## Summary: density of states near the Fermi level, degree of spin polarisation near the Fermi level and net spin moment per atom of crystals that contain manganese

For 10 crystals that contain manganese I computed the density of states near the Fermi level, degree of spin polarisation near the Fermi level and net spin moment per atom with PBEsol in CP2K. The table gives the results. All structures come from an earlier relaxation with PBE.

| crystal | structure | DOS within 0.2 eV of the Fermi level (states/eV per atom) | degree of spin polarisation (%) | net moment per atom (μB) |
|---|---|---|---|---|
| Cs2MnTlF6 | Fm-3m | 0.37 | 100.00 | 0.400 |
| MnFe4Co3Pt2 | Pm | 0.58 | 38.71 | 2.087 |
| MnGeN2 | P3m1 | 0.62 | 0.96 | 0.723 |
| NbMnN | I-4m2 | 0.68 | 30.37 | 0.898 |
| MnCu2SnTe4 | I-42m | 0.26 | 1.61 | 0.574 |
| Y2MnAlO6 | R-3 | 0.39 | 100.00 | 0.400 |
| MnAlFeSb | P2_1 | 0.83 | 44.77 | 0.906 |
| Mn2WB4 | Immm | 0.31 | 34.84 | 0.511 |
| La2MnAlO6 | R-3 | 0.30 | 100.00 | 0.400 |
| Mg2MnB6 | C2/m | 0.27 | 5.32 | 0.323 |

At the top of the range in net spin moment per atom is MnFe4Co3Pt2 with 2.087 μB, at the bottom Mg2MnB6 with 0.323 μB. The density of states near the Fermi level and the net spin moment per atom tend to go together: a higher density of states near the Fermi level mostly comes with a larger net spin moment per atom. One exception is Cs2MnTlF6: its density of states near the Fermi level is higher than that of MnCu2SnTe4 (0.37 states/eV per atom against 0.26 states/eV per atom), yet its net spin moment per atom is smaller (0.400 μB against 0.574 μB). NbMnN likewise does not follow the tendency when compared with MnFe4Co3Pt2. Its density of states near the Fermi level is higher (0.68 states/eV per atom versus 0.58 states/eV per atom), but its net spin moment per atom is smaller (0.898 μB versus 2.087 μB).